Density, mean nearest-neighbour distance and formation energy of crystals that contain hafnium

Calculations with r2SCAN+rVV10, run in VASP, supplied the density, mean nearest-neighbour distance and formation energy of the 11 crystals that contain hafnium collected in the table below. The mean atomic mass does not come from the calculations at all but simply from the composition in the formula.

```
crystal                    density (g/cm³)  mean nearest-neighbour distance (Å)  mean atomic mass (u)  formation energy (eV/atom)
Hf2TiSe4S2 (P-3m1)                   6.252                                2.589                    87                      -1.525
HfMoTeS3 (P3m1)                      6.443                                2.535                    83                      -0.994
Hf2TeSe2S (Pm)                       7.066                                2.635                   112                      -1.481
Zr3HfO8 (P-4m2)                      7.220                                2.072                    48                      -3.867
HfSiC2 (P6_3mc)                      7.354                                1.963                    58                      -0.164
HfSiC2 (P-4m2)                       7.372                                1.993                    58                      -0.123
HfGeO3 (cubic perovskite)            7.441                                2.196                    60                      -2.381
HfTiC2 (P3m1)                        7.728                                2.146                    63                      -0.791
ZrHf3O8 (P-4m2)                      9.564                                2.059                    63                      -3.921
HfNbC2 (P4/mmm)                     10.441                                2.269                    74                      -0.956
HfRu (CsCl type)                    13.930                                2.787                   140                      -0.901
```

The mean nearest-neighbour distance spans a range from 1.963 Å for HfSiC2 (P6_3mc) up to 2.787 Å for HfRu. Broadly speaking, a larger mean nearest-neighbour distance goes hand in hand with a higher mean atomic mass in this table. The trend does not always hold. Zr3HfO8 has a larger mean nearest-neighbour distance than HfSiC2 (P6_3mc) (2.072 Å against 1.963 Å), yet its mean atomic mass is lower: 48 u compared with 58 u.